# Calculated lattice parameter a and density of crystals with the cubic perovskite structure

The table lists the lattice parameter a and density of 11 crystals with the cubic perovskite structure, which I calculated with PET-OMat-S in UPET. The mean atomic mass requires no calculation beyond the formula itself.

```json
[
  {"crystal": "FeBiTe3", "a (Å)": 5.12, "mean atomic mass (u)": 129.53, "density (g/cm³)": 8.0},
  {"crystal": "CsGeI3", "a (Å)": 6.01, "mean atomic mass (u)": 117.25, "density (g/cm³)": 4.5},
  {"crystal": "KGeI3", "a (Å)": 5.96, "mean atomic mass (u)": 98.49, "density (g/cm³)": 3.9},
  {"crystal": "LaLuO3", "a (Å)": 4.22, "mean atomic mass (u)": 72.38, "density (g/cm³)": 8.0},
  {"crystal": "BiFeO3", "a (Å)": 3.94, "mean atomic mass (u)": 62.56, "density (g/cm³)": 8.5},
  {"crystal": "CaTlF3", "a (Å)": 4.51, "mean atomic mass (u)": 60.29, "density (g/cm³)": 5.5},
  {"crystal": "TaClF3", "a (Å)": 4.09, "mean atomic mass (u)": 54.68, "density (g/cm³)": 6.6},
  {"crystal": "SmCuO3", "a (Å)": 3.81, "mean atomic mass (u)": 52.38, "density (g/cm³)": 7.9},
  {"crystal": "BaCrO3", "a (Å)": 3.98, "mean atomic mass (u)": 47.46, "density (g/cm³)": 6.2},
  {"crystal": "NdAlO3", "a (Å)": 3.77, "mean atomic mass (u)": 43.84, "density (g/cm³)": 6.8},
  {"crystal": "ZnInH3", "a (Å)": 3.88, "mean atomic mass (u)": 36.64, "density (g/cm³)": 5.2}
]
```

At the top of the range in lattice parameter a is CsGeI3 with 6.01 Å, at the bottom NdAlO3 with 3.77 Å. The lattice parameter a and the mean atomic mass tend to go together: a larger lattice parameter a mostly comes with a higher mean atomic mass.

One exception is TaClF3: its lattice parameter a is larger than that of BiFeO3 (4.09 Å against 3.94 Å), yet its mean atomic mass is lower (54.68 u against 62.56 u). The 5 crystals that contain oxygen have a mean lattice parameter a of 3.94 Å, the others one of 4.93 Å.